Numerical results for crystals that contain oxygen: minimum direct gaps

Listed below are 10 crystals that contain oxygen with their minimum direct gaps, calculated in VASP 6.6.1 at the LDA level. All calculations start from structures relaxed earlier with HSE06+D3. The mean atomic mass is taken from the formula, not calculated.

| crystal | structure | minimum direct gap (eV) | mean atomic mass (u) |
|---|---|---|---|
| Al2Si4O11 | P-1 | 4.201 | 20.13 |
| H6C8O | P2_1 | 2.871 | 7.88 |
| CaCl2O4 | Ccce | 2.716 | 25.00 |
| HgH14C14N2Cl2O | P-1 | 2.092 | 14.64 |
| Au2C2SN2O | Pm | 2.030 | 61.75 |
| CdH14C14N2Cl2O | P-1 | 2.010 | 12.05 |
| ZnH14C14N2Cl2O | P-1 | 1.986 | 10.66 |
| PH2C8OF3 | P-1 | 1.683 | 13.47 |
| H3C4S2NO | P-1 | 1.218 | 13.20 |
| NbBr2O | C2 | 0.944 | 67.18 |

The minimum direct gap ranges from 0.944 eV for NbBr2O to 4.201 eV for Al2Si4O11. In this set, the minimum direct gap does not follow the mean atomic mass in any clear way. Replacing one element by the next one down its group gives the series ZnH14C14N2Cl2O 1.986 eV, CdH14C14N2Cl2O 2.010 eV, HgH14C14N2Cl2O 2.092 eV. The minimum direct gap increases at each step.